**Crystals that contain calcium: band gap and formation energy**

Using CP2K with PBE, the band gap and formation energy were calculated for 11 crystals that contain calcium, and the results are collected in the table below. The column with the mean atomic mass follows from the formula alone and is not a calculated result.

| crystal | band gap (eV) | mean atomic mass (u) | formation energy (eV/atom) |
|---|---|---|---|
| Ca2ScVO6 (P2_1/c) | 0.000 | 27.2 | −2.88 |
| Ca2ZrTiO6 (I4/m) | 2.873 | 31.5 | −3.17 |
| CaAlGa3O7 (P1) | 2.704 | 32.4 | −2.28 |
| Ca2LiReO6 (Fm-3m) | 1.712 | 36.9 | −2.33 |
| Ca4NbPS8 (C2/m) | 0.000 | 38.6 | −1.27 |
| CaZrS3 (R32) | 1.501 | 45.5 | −1.75 |
| BaCaZr2O6 (Pmm2) | 3.285 | 45.6 | −3.23 |
| CaTi2PbSeO5 (Amm2) | 1.175 | 50.2 | −2.40 |
| CaSnSeO2 (Amm2) | 0.000 | 54.0 | −1.30 |
| CaIrSO2 (P4/mmm) | 0.000 | 59.3 | −1.10 |
| CaZrHfPbO6 (F-43m) | 2.912 | 61.3 | −2.85 |

When the crystals are compared, those with a larger band gap usually show a lower formation energy, though there may be exceptions. CaAlGa3O7 and Ca2ScVO6 go against this tendency. CaAlGa3O7 has the larger band gap of the two (2.704 eV against 0.000 eV), but its formation energy (−2.28 eV/atom) is higher than that of Ca2ScVO6 (−2.88 eV/atom). A mean formation energy of −1.37 eV/atom is found for the 3 crystals that contain sulfur, while the other crystals have a mean of −2.56 eV/atom. These results do not show whether each crystal can be produced in practice, and some of the structures exist only on paper.